Table: elastic constant C13, mean nearest-neighbour distance, Debye temperature and Poisson's ratio of crystals of space group P6_3/mmc

Calculations with PET-OMAD-S in UPET 0.3.1 gave the elastic constant C13, mean nearest-neighbour distance, Debye temperature and Poisson's ratio listed here. The table holds 20 crystals of space group P6_3/mmc.

<table>
<tr><th>crystal</th><th>C13 (GPa)</th><th>mean nearest-neighbour distance (Å)</th><th>elastic Debye temperature (K)</th><th>Poisson's ratio</th></tr>
<tr><td>Ag3Pt</td><td>95</td><td>2.8167</td><td>250</td><td>0.349</td></tr>
<tr><td>LiZn3</td><td>31</td><td>2.6469</td><td>330</td><td>0.273</td></tr>
<tr><td>Ta2PC</td><td>194</td><td>2.2932</td><td>456</td><td>0.261</td></tr>
<tr><td>SiGe3C2</td><td>43</td><td>2.2339</td><td>445</td><td>0.255</td></tr>
<tr><td>KZnP</td><td>12</td><td>2.6991</td><td>334</td><td>0.216</td></tr>
<tr><td>GaInS3</td><td>47</td><td>2.4493</td><td>288</td><td>0.352</td></tr>
<tr><td>Li2CuSb</td><td>5</td><td>2.6332</td><td>317</td><td>0.231</td></tr>
<tr><td>Na3P</td><td>6</td><td>2.8712</td><td>331</td><td>0.252</td></tr>
<tr><td>KHgAs</td><td>11</td><td>2.9434</td><td>183</td><td>0.250</td></tr>
<tr><td>SrCuP</td><td>35</td><td>2.6141</td><td>375</td><td>0.212</td></tr>
<tr><td>Li2CuAs</td><td>9</td><td>2.4908</td><td>401</td><td>0.212</td></tr>
<tr><td>Sn2CS</td><td>54</td><td>2.5317</td><td>352</td><td>0.266</td></tr>
<tr><td>CsNa2</td><td>1</td><td>4.0388</td><td>97</td><td>0.272</td></tr>
<tr><td>Li3Bi</td><td>2</td><td>2.7423</td><td>244</td><td>0.183</td></tr>
<tr><td>Ti2Al3C4</td><td>86</td><td>2.0366</td><td>901</td><td>0.211</td></tr>
<tr><td>SrHCl</td><td>3</td><td>2.5974</td><td>368</td><td>0.190</td></tr>
<tr><td>Ta2Al3C4</td><td>114</td><td>2.0509</td><td>623</td><td>0.223</td></tr>
<tr><td>KO</td><td>17</td><td>2.1233</td><td>298</td><td>0.319</td></tr>
<tr><td>InAuO2</td><td>108</td><td>2.0703</td><td>274</td><td>0.366</td></tr>
<tr><td>BaMg2</td><td>14</td><td>3.3758</td><td>188</td><td>0.285</td></tr>
</table>

Mean nearest-neighbour distance and Debye temperature tend to move in opposite directions. Where the mean nearest-neighbour distance is larger, the Debye temperature is usually lower. SrCuP and InAuO2 are one exception. The mean nearest-neighbour distance of SrCuP is larger (2.6141 Å against 2.0703 Å). But its Debye temperature is higher (375 K against 274 K). Ta2Al3C4 and InAuO2 have nearly the same mean nearest-neighbour distance: 2.0509 Å and 2.0703 Å. Their Debye temperature differs clearly: 623 K against 274 K.